**Computed bulk modulus and mean nearest-neighbour distance of selected crystals of three elements**

For 13 crystals of three elements, the bulk modulus and mean nearest-neighbour distance were calculated with UPET at the PET-OMat-S+D3(BJ) level. The results are given in the table.

| crystal | structure | bulk modulus (GPa) | mean nearest-neighbour distance (Å) |
|---|---|---|---|
| LaAsI6 | R3 | 11.19 | 2.915 |
| K2SnBr6 | Fm-3m | 15.26 | 2.875 |
| Sb4Se3S3 | P2/m | 35.84 | 2.743 |
| Hg2TeSe | R3m | 43.51 | 2.716 |
| ZnCdTe2 | P3m1 | 43.03 | 2.704 |
| GaAlSb2 | R3m | 50.34 | 2.658 |
| W2TeSe3 | Pmc2_1 | 51.83 | 2.567 |
| Hf3Se2S4 | C2/m | 39.62 | 2.557 |
| Al2TeSe | R3m | 27.44 | 2.552 |
| MgPbP2 | I-42d | 52.05 | 2.547 |
| Al3AsP2 | Pmm2 | 83.13 | 2.377 |
| FeSeS | P2_12_12 | 150.67 | 2.242 |
| Al5B2P7 | Imm2 | 101.61 | 2.171 |

A tendency is observed for the mean nearest-neighbour distance to be smaller where the bulk modulus is higher. A departure from this tendency is seen for Hg2TeSe and Al2TeSe. Although the bulk modulus of Hg2TeSe (43.51 GPa) is higher than that of Al2TeSe (27.44 GPa), its mean nearest-neighbour distance is larger, at 2.716 Å against 2.552 Å. Among the crystals listed, the mean nearest-neighbour distance is largest for LaAsI6, at 2.915 Å, and smallest for Al5B2P7, at 2.171 Å.